Calculated transverse speed of sound and basal-plane product of resistivity and mean free path for elemental crystals

The table lists transverse speed of sound and basal-plane product of resistivity and mean free path for 9 elemental crystals, all calculated with PBEsol in Quantum ESPRESSO.

| crystal | transverse speed of sound (km/s) | basal-plane product of resistivity and mean free path (×10⁻¹⁶ Ω m²) |
|---|---|---|
| Co (hcp) | 3.6 | 7.111 |
| Sc (hcp) | 3.3 | 13.615 |
| Cu (P6_3/mmc) | 2.5 | 6.541 |
| Ag (hcp) | 1.8 | 8.026 |
| Ru (hcp) | 4.2 | 5.130 |
| Tc (hcp) | 3.6 | 5.494 |
| Zr (hcp) | 2.2 | 14.992 |
| Os (hcp) | 3.5 | 6.414 |
| Hf (hcp) | 2.0 | 15.080 |

- The basal-plane product of resistivity and mean free path ranged from 5.130 ×10⁻¹⁶ Ω m² for Ru to 15.080 ×10⁻¹⁶ Ω m² for Hf.
- On the whole, a higher transverse speed of sound went with a smaller basal-plane product of resistivity and mean free path in this table.
- Zr and Ag did not fit the tendency. Zr had the higher transverse speed of sound, 2.2 km/s against 1.8 km/s, and still the larger basal-plane product of resistivity and mean free path, 14.992 ×10⁻¹⁶ Ω m² against 8.026 ×10⁻¹⁶ Ω m².